### Maximum atomic spin moment and density of states near the Fermi level for a set of point defects in crystals that contain niobium

This table gives calculated values of the maximum atomic spin moment and density of states near the Fermi level for 10 point defects in crystals that contain niobium. The calculations used PBEsol as implemented in the unnamed plane-wave code.

```
crystal,crystal structure,defect,max. spin moment of an atom (μB),DOS within 0.4 eV of the Fermi level (states/eV per atom)
NbAl3,I4/mmm,11.1% Mn,2.037,0.180
Nb2Cu3O8,P-1,"Mo-doped, cell of 26 atoms",0.565,0.288
Nb3CrS6,P6_322,"S vacancy, cell of 39 atoms",2.720,0.292
Li2NbOsO6,R-3,"Ta-doped, cell of 40 atoms",0.748,0.295
Nb3ReSe8,–,"W-doped, sheet, cell of 36 atoms",0.000,0.405
NbCuPd6,P4/mmm,"Fe-doped, cell of 32 atoms",3.379,0.710
TaNb2Co3,P4/mmm,"V-doped, cell of 24 atoms",1.331,1.191
Ti2NbAlCo8,Pmm2,"Nb-on-Ti antisite (next to 12 Co, 2 Nb and 2 Ti), cell of 24 atoms",0.297,1.369
TiTa2NbCo8,P3m1,"Co vacancy (site 3 of 4), cell of 35 atoms",0.840,1.399
TiNbCo4,F-43m,"Co-on-Nb antisite, cell of 24 atoms",1.180,1.470
```

Of the crystals in the table, the Co-on-Nb antisite in TiNbCo4 has the highest density of states near the Fermi level at 1.470 states/eV per atom, and NbAl3 with 11.1% Mn has the lowest, at 0.180 states/eV per atom. The density of states near the Fermi level does not follow the maximum atomic spin moment in any clear way for these crystals.